Table: maximum zone-centre phonon frequency without LO shift, minimum optical phonon frequency and elastic constant C33 for crystals of space group P-3m1 that contain selenium

What follows are 8 crystals of space group P-3m1 that contain selenium with their maximum zone-centre phonon frequency without LO shift, minimum optical phonon frequency and elastic constant C33. Every value comes from our own rVV10 calculations in the unnamed code.

| crystal | max. phonon at Γ, no LO shift (cm⁻¹) | min. optical phonon at Γ (cm⁻¹) | C33 (GPa) |
|---|---|---|---|
| Zn2Al2Se5 | 439.87 | −84.8 | 61.12 |
| Al2Cd2Se5 | 433.65 | 33.2 | 57.41 |
| TaWSe4 | 278.89 | 12.4 | 57.94 |
| NbTeSe | 277.05 | 15.7 | 45.06 |
| Sc2Ge2Se5 | 263.76 | −29.0 | 60.58 |
| ReTeSe | 231.72 | 20.7 | 56.31 |
| PtSn3Se8 | 228.78 | 16.2 | 34.43 |
| Zr2Te3Se | 218.64 | 49.6 | 40.68 |

On the whole, the maximum zone-centre phonon frequency without LO shift goes up as the elastic constant C33 goes up. Expect some exceptions. For Sc2Ge2Se5 and Al2Cd2Se5 the rule breaks down. The elastic constant C33 is 60.58 GPa for Sc2Ge2Se5 and 57.41 GPa for Al2Cd2Se5, while the maximum zone-centre phonon frequency without LO shift is 263.76 cm⁻¹ for Sc2Ge2Se5 and 433.65 cm⁻¹ for Al2Cd2Se5, so the maximum zone-centre phonon frequency without LO shift of Sc2Ge2Se5 is lower. Zn2Al2Se5 and Sc2Ge2Se5 have nearly the same elastic constant C33, 61.12 GPa and 60.58 GPa, but clearly different values of the maximum zone-centre phonon frequency without LO shift, 439.87 cm⁻¹ and 263.76 cm⁻¹. No crystal in the table has an elastic constant C33 above that of Zn2Al2Se5 (61.12 GPa) or below that of PtSn3Se8 (34.43 GPa). If you see a negative entry among these phonon frequencies, it is an imaginary frequency. That alone is enough to say the structure is not stable in this form.